# The formation energy and density of crystals of space group P-6m2 that contain iron

The formation energy and density of 6 crystals of space group P-6m2 that contain iron are given in the table below. None of these values is measured: each was calculated with r2SCAN in VASP.

\begin{tabular}{lrr}
\hline
crystal & formation energy (eV/atom) & density (g/cm³) \\
\hline
Fe4AsC2Cl & 0.226 & 6.45 \\
Fe9Ni & 0.137 & 7.84 \\
MnFe3 & 0.603 & 9.26 \\
Fe6NiPt & -0.016 & 9.72 \\
MnFe2Pt & -0.043 & 10.94 \\
Fe2CoPt & -0.056 & 11.71 \\
\hline
\end{tabular}

The density ranges from 6.45 g/cm³ for Fe4AsC2Cl up to 11.71 g/cm³ for Fe2CoPt. Crystals whose formation energy is higher mostly turn out to have a lower density. MnFe3 and Fe4AsC2Cl are a case where the tendency fails, since MnFe3 has the higher formation energy (0.603 eV/atom compared with 0.226 eV/atom) but a density that is higher (9.26 g/cm³ compared with 6.45 g/cm³). If the table is split into the 3 crystals that contain platinum and the remainder, the mean density is 10.79 g/cm³ for the first group and 7.85 g/cm³ for the second.